Calculated shear modulus and formation energy for a set of crystals of four elements

Below are 11 crystals of four elements with their shear modulus and formation energy. The values were calculated with PET-MAD-S 1.6, using UPET. The mean atomic mass in the table is not a calculated result. It follows from the formula. Some of these crystals exist only on paper, and calculations like these do not tell whether all of them can be made.

```
crystal      structure  shear modulus (GPa)  formation energy (eV/atom)  mean atomic mass (u)
Zr4NbC3N2         Imm2                  158                      -1.371                  52.2
CsScBrCl2       P4/mmm                   20                      -2.140                  65.7
Zr2HfTi2N5        R-3m                  143                      -1.941                  52.7
MgZn3Hg2Se6         Cm                   21                      -0.754                  91.3
Ga6Sb3AsP2          Pm                   36                      -0.304                  76.7
Ga2BSb2As         P3m1                   43                      -0.032                  78.1
Sc2AlInN4         Imma                  144                      -1.360                  36.0
Zn2InCd3Pt2       I4mm                   22                      -0.201                 121.6
GaIn3BiP3         Pmm2                   29                      -0.247                  89.5
AlIn2AsN2           Cm                   45                      -0.350                  59.9
HfTi2CN2          C2/c                  159                      -1.706                  52.4
```

Of the crystals in the table, HfTi2CN2 has the highest shear modulus, 159 GPa, and CsScBrCl2 the lowest shear modulus, 20 GPa. In most cases, the crystal with the higher mean atomic mass has the lower shear modulus. Not every pair follows the tendency. GaIn3BiP3 has a higher mean atomic mass than CsScBrCl2 (89.5 u against 65.7 u), yet its shear modulus of 29 GPa is higher than the 20 GPa of CsScBrCl2. The 5 crystals that contain nitrogen have a mean shear modulus of 130 GPa. For the others the mean is 28 GPa.